**Computed values of maximum shift of a host atom and outward shift of the neighbours for indium vacancies in crystals that contain antimony**

We start with 10 indium vacancies in crystals that contain antimony. Their maximum shift of a host atom and outward shift of the neighbours were calculated with PET-MAD-S 1.6 in UPET, and the table shows the results.

```
crystal      crystal structure                                               defect  max. shift of a host atom (Å)  mean outward shift of neighbours (Å)
In2Au2BiSb               P-4m2           In vacancy (site 1 of 2), cell of 23 atoms                          0.152                                  0.06
In6SbAs4P                   Pm  In vacancy (next to 2 As and 2 P), cell of 23 atoms                          0.282                                 −0.17
AlIn7Sb2As6                 Pm           In vacancy (site 1 of 7), cell of 31 atoms                          0.416                                 −0.27
GaIn2Sb3                  P3m1           In vacancy (site 1 of 2), cell of 23 atoms                          0.335                                 −0.32
AlGaInSb3                 P3m1                         In vacancy, cell of 23 atoms                          0.369                                 −0.35
InSb               zinc blende                         In vacancy, cell of 31 atoms                          0.366                                 −0.37
Ga3In2Sb5                   C2                         In vacancy, cell of 29 atoms                          0.417                                 −0.38
Ga4In3Sb6As                 Cm           In vacancy (site 3 of 3), cell of 27 atoms                          0.419                                 −0.39
Al2InSb3                 I-4m2                         In vacancy, cell of 29 atoms                          0.450                                 −0.41
AlInSbAs                   R3m                         In vacancy, cell of 27 atoms                          0.578                                 −0.44
```

If you sort the table by outward shift of the neighbours, you will find that a larger outward shift of the neighbours generally means a smaller maximum shift of a host atom. Look at the In vacancy in AlIn7Sb2As6 and the In vacancy in InSb to see that the rule is not strict: the In vacancy in AlIn7Sb2As6 has a larger outward shift of the neighbours (−0.27 Å against −0.37 Å), but a larger maximum shift of a host atom (0.416 Å against 0.366 Å). The 4 crystals that contain aluminium have a mean maximum shift of a host atom of 0.453 Å, while the rest average 0.329 Å.